15 films that contain tungsten with their mean nearest-neighbour distance and surface energy, calculated with PET-OMat-S in UPET.

```
crystal         crystal structure    film  mean nearest-neighbour distance (Å)  surface energy (J/m²)
Li4WO4(101)                  I4/m   5.9 Å                                 1.91                   0.44
WGe2(001)                  I4/mmm  12.3 Å                                 2.69                   1.30
Rh2WO6(001)              P4_2/mnm  13.5 Å                                 1.95                   1.44
TaWMo2Si8(010)               Cmm2  11.8 Å                                 2.56                   2.09
TaWN2(100)                   Imm2   5.8 Å                                 2.09                   2.11
WP(100)                      Pnma   8.6 Å                                 2.46                   2.13
W2MoSi6(100)                 C2/m   3.9 Å                                 2.47                   2.15
AgW3(111)              Cu3Au type   9.2 Å                                 2.71                   2.23
TiWC2(11-20)                 R-3m   4.6 Å                                 2.10                   2.82
NbW2Mo3(010)                 Cmm2   9.0 Å                                 2.69                   2.82
WMo(110)                CsCl type   8.9 Å                                 2.66                   3.00
W3Mo(010)                    Cmmm   8.9 Å                                 2.68                   3.09
WN2(11-20)               P6_3/mmc   8.7 Å                                 1.60                   3.22
TiW4(100)                    C2/m   6.4 Å                                 2.61                   3.36
W2Mo(001)                  I4/mmm   9.5 Å                                 2.65                   3.88
```

Between surface energy and mean nearest-neighbour distance there is no clear trend in these data. W2Mo(001) tops the table in surface energy with 3.88 J/m², and Li4WO4(101) comes last with 0.44 J/m².